Table lists 10 crystals that contain antimony with density, minimum optical phonon frequency, maximum zone-centre phonon frequency without LO shift and Drude plasma energy, calculated with r2SCAN in the unnamed code.

\begin{tabular}{lrrrrr}
\hline
crystal & structure & density (g/cm³) & min. optical phonon at Γ (cm⁻¹) & max. phonon at Γ, no LO shift (cm⁻¹) & Drude plasma energy (eV) \\
\hline
AgSb & WC type & 8.25 & 43.59 & 117.3 & 8.281 \\
AlInSbN & R3m & 5.34 & 69.48 & 681.6 & 2.846 \\
Ir2Sb & antifluorite & 15.41 & 156.15 & 226.7 & 6.935 \\
CuPd2Sb & P3m1 & 9.74 & 66.27 & 220.7 & 4.909 \\
Mg2Sb & antifluorite & 3.50 & 167.65 & 183.1 & 6.443 \\
NiSb & NiAs type & 8.75 & 131.42 & 258.3 & 6.417 \\
In2SbP & R-3m & 6.51 & 77.40 & 186.5 & 6.223 \\
CuAgSb2 & P-3m1 & 7.97 & 54.88 & 171.3 & 6.553 \\
MoSb & WC type & 9.16 & 236.45 & 248.7 & 4.332 \\
AuPdSnSb & P3m1 & 10.37 & 61.95 & 179.0 & 6.440 \\
\hline
\end{tabular}

Where the maximum zone-centre phonon frequency without LO shift is higher, the Drude plasma energy is mostly lower. Ir2Sb and AuPdSnSb go against the trend. Maximum zone-centre phonon frequency without LO shift: 226.7 cm⁻¹ and 179.0 cm⁻¹. Drude plasma energy: 6.935 eV and 6.440 eV, so the Drude plasma energy of Ir2Sb is higher. Range of Drude plasma energy: from 2.846 eV for AlInSbN to 8.281 eV for AgSb.